We tabulate the ionisation energy, electron affinity and band gap for 11 sheets that contain sulfur. Every entry was calculated. The method is SCAN, and the program is VASP. Before these calculations, the structures had been relaxed with PBE+D3(BJ).

| crystal | form | ionisation energy (eV) | electron affinity (eV) | band gap (eV) |
|---|---|---|---|---|
| Sb6Te8S | 2 layers | 4.8 | 4.4 | 0.45 |
| Bi2Sb2Te3S3 | 2 layers | 5.3 | 4.8 | 0.53 |
| PtS2 | 4 layers | 5.5 | 4.9 | 0.63 |
| MoS2 | 2 layers | 5.6 | 4.3 | 1.34 |
| WMoS4 | single layer | 6.0 | 4.1 | 1.89 |
| WS3 | 2 layers | 6.1 | 4.8 | 1.22 |
| Sb2S3 | 2 layers | 6.1 | 4.8 | 1.22 |
| ZrS2 | 5 layers | 6.6 | 5.4 | 1.12 |
| HfS2 | 4 layers | 6.6 | 5.3 | 1.34 |
| ZrHf2S6 | single layer | 6.7 | 5.2 | 1.46 |
| SnS2 | 4 layers | 6.9 | 5.4 | 1.53 |

The largest band gap belongs to WMoS4, with 1.89 eV. The smallest belongs to Sb6Te8S, with 0.45 eV. The band gap mostly grows with the ionisation energy. A few crystals may break this pattern. An exception: ZrS2 has an ionisation energy of 6.6 eV, above the 5.6 eV of MoS2. Its band gap, 1.12 eV, is smaller than the 1.34 eV of MoS2. Consider the 3 crystals that contain antimony. On average their band gap is 0.73 eV. The other crystals average 1.32 eV.